Results for crystals that contain aluminium: transverse speed of sound, estimated Vickers hardness and minimum optical phonon frequency

Listed below are the transverse speed of sound, estimated Vickers hardness and minimum optical phonon frequency of 10 crystals that contain aluminium. The numbers come from calculations with PET-OMat-S as the method and UPET as the code.

```
crystal      structure  transverse speed of sound (km/s)  estimated Vickers hardness (GPa)  min. optical phonon at Γ (cm⁻¹)
Al3InN4          P-43m                              4.79                              15.3                           194.74
Al2GaIn3N6          Cm                              3.72                              11.9                            88.31
AlGa3P2N2         P3m1                              3.71                               8.9                            62.50
Al4SbAsP2         Amm2                              3.40                               5.6                            52.78
AlIn2P2N          P3m1                              2.85                               5.4                            61.11
Al4Ga2SbAs5       P3m1                              2.91                               5.3                            36.43
AlIn2AsP2        I-4m2                              2.77                               5.0                            56.46
Al2GaSbAs2        P3m1                              2.78                               5.0                            48.53
AlGa4Sb5          Imm2                              2.42                               4.5                            48.22
AlGaIn2Sb4         R3m                              2.05                               3.2                            28.00
```

Of all crystals in the table, Al3InN4 has the highest minimum optical phonon frequency, at 194.74 cm⁻¹, and AlGaIn2Sb4 the lowest, at 28.00 cm⁻¹. Crystals with a higher estimated Vickers hardness tend to have a higher minimum optical phonon frequency as well.

Al4Ga2SbAs5 and AlIn2AsP2 go against this tendency: Al4Ga2SbAs5 has the higher estimated Vickers hardness (5.3 GPa against 5.0 GPa), yet its minimum optical phonon frequency is lower, 36.43 cm⁻¹ against 56.46 cm⁻¹. The 4 crystals that contain nitrogen have a mean minimum optical phonon frequency of 101.67 cm⁻¹, the others one of 45.07 cm⁻¹.